Each row of the table belongs to one of 10 films with (010) faces that contain molybdenum and gives work function and mean nearest-neighbour distance, calculated with PBE in CP2K.

```
crystal         crystal structure                    film  work function (eV)  mean nearest-neighbour distance (Å)
TaNb2Mo(010)                    –  9 Å, Ta at the surface                 4.9                                2.778
TiNb2Mo(010)                    –  9 Å, Ti at the surface                 4.6                                2.759
NbMo(010)                       –  9 Å, Mo at the surface                 4.7                                2.730
Nb2ReMo(010)                    –  9 Å, Re at the surface                 4.7                                2.707
TiMo(010)                    Cmmm                  11.7 Å                 4.5                                2.683
WMo2(010)                    Fmmm                   9.0 Å                 4.7                                2.679
WMoSi2As2(010)                  –  8 Å, As at the surface                 4.9                                2.639
Al2WMoSi2(010)                  –  8 Å, Al at the surface                 3.4                                2.605
WMo(010)                     Imma                   4.4 Å                 4.6                                2.581
WMoO4(010)                   Cmmm                   3.5 Å                 5.5                                1.953
```

With 5.5 eV, WMoO4(010) has the largest work function in the table, while Al2WMoSi2(010) has the smallest, 3.4 eV. Across the table, the mean nearest-neighbour distance and the work function vary without a clear connection. The mean nearest-neighbour distance hardly separates Al2WMoSi2(010) (2.605 Å) from WMo(010) (2.581 Å). Their work function, however, does: 3.4 eV for Al2WMoSi2(010) and 4.6 eV for WMo(010).